**Crystals that contain arsenic: calculated density and band gap**

Below we give the density and band gap for 12 crystals that contain arsenic, as calculated with r2SCAN in VASP. Whether all of these crystals can be prepared remains open from such calculations, since some exist only on paper.

| crystal | structure | density (g/cm³) | band gap (eV) |
|---|---|---|---|
| LaOs4As12 | Im-3 | 9.46 | 0.0 |
| InCdAsTe | R3m | 5.63 | 0.0 |
| GaIn3Sb2As2 | Cm | 5.55 | 0.0 |
| LuCdCuAs2 | P3m1 | 7.72 | 0.2 |
| AlIn4As5 | Imm2 | 5.25 | 0.5 |
| In2AsP | P-4m2 | 5.14 | 0.5 |
| Ca2ZnAs2 | I4/mmm | 3.48 | 0.5 |
| Ga2AsBr | Pmn2_1 | 4.27 | 1.0 |
| AlInAs2 | R3m | 4.74 | 1.1 |
| Zr2SbAs3S12 | Pm | 2.90 | 1.2 |
| Tl2SnAs2S6 | P-3 | 5.06 | 1.3 |
| Al2InAsP2 | I-4m2 | 3.69 | 1.8 |

The density and the band gap run in opposite directions: where the density is higher, the band gap is usually smaller. Compared with Ca2ZnAs2, Tl2SnAs2S6 has a higher density (5.06 g/cm³ against 3.48 g/cm³), yet a larger band gap (1.3 eV against 0.5 eV), contrary to the trend. We find a further counterexample in LuCdCuAs2 and GaIn3Sb2As2. With 7.72 g/cm³, LuCdCuAs2 has the higher density, while GaIn3Sb2As2 reaches 5.55 g/cm³. The band gap of LuCdCuAs2, however, is larger, at 0.2 eV compared with 0.0 eV for GaIn3Sb2As2.